## Calculated band gaps for crystals of space group Cm that contain sulfur

Calculated band gaps for 9 crystals of space group Cm that contain sulfur (LDA, CP2K 2026.2). All crystal structures had first been relaxed with PBE+D3(BJ). Mean atomic mass comes straight from the formula, not from the calculations.

| crystal | band gap (eV) | mean atomic mass (u) |
|---|---|---|
| Sb4Te3S3 | 0.30 | 96.60 |
| Sb4Te4SeS | 0.25 | 110.85 |
| Ga2In4Se5S | 0.24 | 85.47 |
| GaIn5Se5S | 0.23 | 89.23 |
| In6TeSe4S | 0.20 | 97.04 |
| VMo3SeS7 | 0.00 | 53.52 |
| MoSnSe3S | 0.00 | 80.61 |
| V2AsPS6 | 0.00 | 40.01 |
| VInSe2S2 | 0.00 | 64.64 |

On the whole, crystals with a larger band gap also have a higher mean atomic mass, though not without exception. Compare Ga2In4Se5S with In6TeSe4S: Ga2In4Se5S has the larger band gap (0.24 eV against 0.20 eV) but the lower mean atomic mass (85.47 u against 97.04 u). For the 3 entries that contain vanadium, the mean band gap comes to 0.00 eV, against 0.20 eV for the others.